GPAW was used to calculate mean nearest-neighbour distance, density and density of states near the Fermi level at the PBEsol level for 10 crystals of three elements, and the table reports the values obtained.

<table>
<tr><th>crystal</th><th>mean nearest-neighbour distance (Å)</th><th>density (g/cm³)</th><th>DOS within 0.2 eV of the Fermi level (states/eV per atom)</th></tr>
<tr><td>Cs2WCl6 (Fm-3m)</td><td>2.6338</td><td>4.27</td><td>1.294</td></tr>
<tr><td>CoNiB (Fmmm)</td><td>2.1014</td><td>8.43</td><td>0.810</td></tr>
<tr><td>CoCuSn (P6_3/mmc)</td><td>2.5214</td><td>9.64</td><td>0.694</td></tr>
<tr><td>Ti4CN2 (I-4m2)</td><td>2.0622</td><td>5.08</td><td>0.662</td></tr>
<tr><td>W2GeC (P6_3/mmc)</td><td>2.2640</td><td>14.28</td><td>0.488</td></tr>
<tr><td>In4SiPb (R3m)</td><td>2.9114</td><td>7.30</td><td>0.409</td></tr>
<tr><td>TaSiGe (Fdd2)</td><td>2.5779</td><td>10.26</td><td>0.343</td></tr>
<tr><td>Au3PdSn4 (P-3m1)</td><td>2.7807</td><td>11.20</td><td>0.322</td></tr>
<tr><td>ZnGeAs2 (R3m)</td><td>2.4158</td><td>5.29</td><td>0.158</td></tr>
<tr><td>Si2Ge3Pb (Imm2)</td><td>2.4484</td><td>5.51</td><td>0.068</td></tr>
</table>

The highest density of states near the Fermi level in the table belongs to Cs2WCl6 (1.294 states/eV per atom), the lowest to Si2Ge3Pb (0.068 states/eV per atom). From these data, no systematic connection between density of states near the Fermi level and density can be stated. Of the crystals in the table, 4 contain germanium. Their mean density of states near the Fermi level is 0.264 states/eV per atom, compared with 0.699 states/eV per atom for the others.